The table lists the surface energy and mean nearest-neighbour distance of 14 films that contain carbon, calculated with r2SCAN in the unnamed plane-wave code.

```
crystal	crystal structure	film	surface energy (J/m²)	mean nearest-neighbour distance (Å)
LiC6(10-10)	P6/mmm	7.5 Å	4.0	1.48
TiW2CN2(11-20)	P-6m2	7.2 Å	3.5	2.08
Ta3CN2(010)	Cm	5.9 Å	3.1	2.09
Ta2AlC(11-20)	P6_3/mmc	7.7 Å	3.0	2.29
NbVC2(11-20)	P-6m2	4.4 Å	2.6	2.00
YTaC2(11-20)	R-3m	6.5 Å	2.4	2.14
Y2CO(10-10)	R-3m	6.0 Å	2.2	2.23
Si2GeSnC2(100)	Imm2	9.3 Å	1.6	2.01
HfTa2Nb2C5(010)	Cm	8.9 Å	1.6	2.15
Ti2CN(110)	P4/mmm	12.9 Å	1.6	2.09
Si2Ge3C(100)	Imm2	7.3 Å	1.2	2.04
In2CO(11-20)	P3m1	7.4 Å	1.0	2.13
Si2C(001)	Fd-3m	4.0 Å	0.7	1.97
CsCSN(100)	Pnma	4.1 Å	0.1	1.77
```

The mean nearest-neighbour distance and the surface energy did not show any consistent trend with respect to each other in this set. A similar mean nearest-neighbour distance did not imply a similar surface energy: TiW2CN2(11-20) (2.08 Å) and Ti2CN(110) (2.09 Å) had values of surface energy of 3.5 J/m² and 1.6 J/m², respectively.